**Point defects in crystals that contain gallium compared by outward shift of the neighbours and maximum shift of a host atom**

The table lists outward shift of the neighbours and maximum shift of a host atom for 16 point defects in crystals that contain gallium, calculated at the PET-OMat-S level with UPET.

| crystal | crystal structure | defect | mean outward shift of neighbours (Å) | max. shift of a host atom (Å) |
|---|---|---|---|---|
| AlGaIn2N4 | Pm | Al-on-In antisite (site 2 of 2), cell of 32 atoms | −0.22 | 0.240 |
| Ga3AlAs4 | Cm | As vacancy (site 4 of 4), +1% biaxial strain in the (001) plane, cell of 31 atoms | −0.18 | 0.441 |
| GaInO3 | R32 | Ga-on-In antisite, cell of 40 atoms | −0.12 | 0.176 |
| AlGaIn2O6 | R3 | Ga-on-In antisite (site 1 of 2), cell of 40 atoms | −0.11 | 0.160 |
| LiGa2CuS4 | I-42m | Cu-on-Ga antisite, cell of 32 atoms | −0.04 | 0.066 |
| LiGaSe2 | R3m | Se vacancy (next to 1 Ga and 3 Li), cell of 27 atoms | −0.01 | 0.559 |
| Al2GaAs2P | P3m1 | Al-on-Ga antisite, cell of 24 atoms | −0.01 | 0.009 |
| GaIn2As2P | P3m1 | Ga-on-As antisite (next to 3 Ga and 1 In), cell of 24 atoms | 0.01 | 0.051 |
| GaAlAs2 | Cm | Ga-on-As antisite (site 2 of 4), cell of 32 atoms | 0.02 | 0.059 |
| AlGa2In3P6 | P31m | P-on-Ga antisite, cell of 36 atoms | 0.02 | 0.179 |
| GaIn5N6 | P3m1 | N vacancy (site 6 of 6), cell of 35 atoms | 0.07 | 0.317 |
| Ga3Sb2As | P3m1 | As-on-Ga antisite (next to 3 As and 1 Sb), cell of 24 atoms | 0.08 | 0.100 |
| GaP | zinc blende | Ga-on-P antisite, cell of 32 atoms | 0.08 | 0.081 |
| Ga2InSb3 | Cm | In-on-Ga antisite (site 2 of 4), cell of 24 atoms | 0.11 | 0.133 |
| Sr2GaSbO6 | P4/mbm | Ga vacancy, cell of 39 atoms | 0.12 | 0.148 |
| Ga2CS | R3m | Ga vacancy (4-fold site), cell of 27 atoms | 0.38 | 0.382 |

The outward shift of the neighbours appears unrelated to the maximum shift of a host atom within this set.